**Basal-plane Drude plasma energy, mean nearest-neighbour distance, lattice parameter c and basal-plane product of resistivity and mean free path of crystals of the NiAs type**

Using the unnamed code with r2SCAN, I calculated the basal-plane Drude plasma energy, mean nearest-neighbour distance, lattice parameter c and basal-plane product of resistivity and mean free path of 12 crystals of the NiAs type, as listed below.

| crystal | basal-plane Drude plasma energy (eV) | mean nearest-neighbour distance (Å) | c (Å) | basal-plane product of resistivity and mean free path (×10⁻¹⁶ Ω m²) |
|---|---|---|---|---|
| NbCu | 2.867 | 2.47 | 4.6845 | 25.1 |
| TiS | 3.314 | 2.48 | 6.4127 | 14.7 |
| TaP | 3.540 | 2.53 | 6.6757 | 18.1 |
| TiP | 3.575 | 2.51 | 5.9322 | 14.2 |
| ZrS | 3.724 | 2.64 | 7.0702 | 19.2 |
| HfS | 3.869 | 2.61 | 7.0524 | 19.9 |
| NbPt | 4.758 | 2.68 | 5.3525 | 8.9 |
| PtTe | 6.385 | 2.82 | 5.6113 | 10.7 |
| NiSb | 6.573 | 2.58 | 5.1227 | 10.0 |
| IrSn | 6.965 | 2.70 | 5.6362 | 10.0 |
| RhSn | 7.043 | 2.68 | 5.7426 | 9.2 |
| ZnCu | 9.068 | 2.58 | 8.3166 | 7.0 |

The mean nearest-neighbour distance ranged from 2.47 Å for NbCu up to 2.82 Å for PtTe. Crystals with a higher basal-plane Drude plasma energy mostly had a larger mean nearest-neighbour distance as well. ZnCu and NbPt did not fit this. The basal-plane Drude plasma energy of ZnCu was higher (9.068 eV against 4.758 eV), but its mean nearest-neighbour distance was smaller, 2.58 Å against 2.68 Å. Down one group, the mean nearest-neighbour distance did not move consistently in one direction, as the series TiS 2.48 Å, ZrS 2.64 Å, HfS 2.61 Å showed.